### Minimum direct gaps of crystals that contain oxygen

The 9 crystals that contain oxygen in the table below were treated with HSE06 in VASP, and their calculated minimum direct gaps are listed. Prior to these calculations, all structures were relaxed with PBEsol. The column for mean atomic mass requires no calculation, since it is fixed by the formula of each crystal.

| crystal | minimum direct gap (eV) | mean atomic mass (u) |
|---|---|---|
| Mg2VBO6 (R3) | 4.570 | 21 |
| LiCuO (Cmme) | 2.496 | 29 |
| ZrTiO4 (P2/c) | 4.420 | 34 |
| HfTi3O8 (P2) | 4.321 | 38 |
| AlInO3 (P6_3/mmc) | 4.351 | 38 |
| TaVO5 (P-1) | 3.243 | 45 |
| NaAgO (half-Heusler) | 0.174 | 49 |
| Hf3TiO8 (I-42m) | 5.223 | 59 |
| BaBiBrO2 (I4mm) | 3.523 | 92 |

Hf3TiO8 shows the largest minimum direct gap (5.223 eV) and NaAgO the smallest (0.174 eV). We find no evident correlation between the minimum direct gap and the mean atomic mass across these crystals. The 3 crystals that contain titanium have a mean minimum direct gap of 4.655 eV, compared with 3.059 eV for the remainder.